**Results for maximum atomic spin moment, degree of spin polarisation near the Fermi level, mean nearest-neighbour distance and density of crystals of space group P3m1**

This table contains 13 crystals of space group P3m1. Their maximum atomic spin moment, degree of spin polarisation near the Fermi level, mean nearest-neighbour distance and density were computed in VASP with PBEsol.

```
crystal	max. spin moment of an atom (μB)	degree of spin polarisation (%)	mean nearest-neighbour distance (Å)	density (g/cm³)
NiCuRh	0.621	27.23	2.5028	10.40
NbCo2Cu	1.642	48.50	2.4791	9.04
ZnCrSe2	3.565	100.00	2.4483	5.01
TaCo3Ru2	1.245	5.32	2.5016	12.25
MnZnO2	4.333	78.52	1.9936	5.06
Co5Ni2Cu	1.678	66.03	2.4257	9.41
ZnCoSeO	2.338	73.75	2.0644	5.80
NbCo3Ru2	1.255	7.11	2.4985	10.40
CoNiGe	0.159	10.23	2.3549	9.37
Co2CuW	1.585	43.30	2.4799	12.37
MnCoNi2	1.059	12.81	2.4003	9.35
MnCrTeS	3.489	63.03	2.4968	6.47
InCoAgPd3	1.941	70.03	2.6452	10.94
```

Of all entries, ZnCrSe2 has the highest degree of spin polarisation near the Fermi level, at 100.00 %, while TaCo3Ru2 has the lowest, at 5.32 %. Crystals with a higher degree of spin polarisation near the Fermi level tend to have a larger maximum atomic spin moment as well. An exception is found in NiCuRh and NbCo3Ru2: the degree of spin polarisation near the Fermi level of NiCuRh is higher (27.23 % against 7.11 %), yet its maximum atomic spin moment is smaller (0.621 μB against 1.255 μB). A mean degree of spin polarisation near the Fermi level of 84.09 % is found for the 3 crystals that contain zinc, compared with 35.36 % for the rest.